# Elemental crystals: calculated elastic constant C11, mean nearest-neighbour distance and elastic constant C13

For 8 elemental crystals, we calculated the elastic constant C11, mean nearest-neighbour distance and elastic constant C13 with PBE, using SIESTA, and the results are collected in the table below.

```
crystal  structure  C11 (GPa)  mean nearest-neighbour distance (Å)  C13 (GPa)
C           I4/mmm        897                                 1.54       52.9
Be             hcp        341                                 2.20       23.6
Ta          P6/mmm        294                                 2.73       88.0
Nb          P6/mmm        254                                 2.69       88.2
Au          I4/mmm        177                                 2.94      140.0
Al        P6_3/mmc        127                                 2.84       54.3
Cd             hcp         64                                 3.04       44.6
Te          P3_221         51                                 2.98       31.6
```

The values of the elastic constant C11 span from 51 GPa, found for Te, to 897 GPa, found for C. In general, the mean nearest-neighbour distance is smaller where the elastic constant C11 is higher, although the trend is not strict. The trend does not hold for Ta and Nb. Although the elastic constant C11 of Ta, 294 GPa, is higher than that of Nb, 254 GPa, its mean nearest-neighbour distance is larger, at 2.73 Å against 2.69 Å.